This table covers 7 crystals of space group Imm2. The Young's modulus, Grüneisen parameter and entropy at 298 K shown for each were computed with PET-OMAD-S, and the runs were done in UPET.

```
crystal,Young's modulus (GPa),Grüneisen parameter at 300 K,entropy at 298 K (J/(K·mol of atoms))
In3Sb2P,55,0.528,40.73
Cd2HgS3,44,0.443,39.03
Al2InSb3,62,0.456,36.91
In3AsP2,76,0.563,34.45
SiSn,62,0.489,32.94
AlGaInP3,94,0.445,27.58
AlB2P3,210,0.898,14.03
```

Of all the crystals listed, AlB2P3 has the highest Young's modulus (210 GPa) and Cd2HgS3 the lowest (44 GPa). The entropy at 298 K and the Young's modulus tend to move in opposite directions, so a higher entropy at 298 K usually comes with a lower Young's modulus. The trend does not hold for In3Sb2P and Cd2HgS3. With 40.73 J/(K·mol of atoms) against 39.03 J/(K·mol of atoms), In3Sb2P has the higher entropy at 298 K, and still its Young's modulus, at 55 GPa, is higher than that of Cd2HgS3, at 44 GPa. The 3 crystals that contain aluminium have a mean Young's modulus of 122 GPa, and the others one of 59 GPa.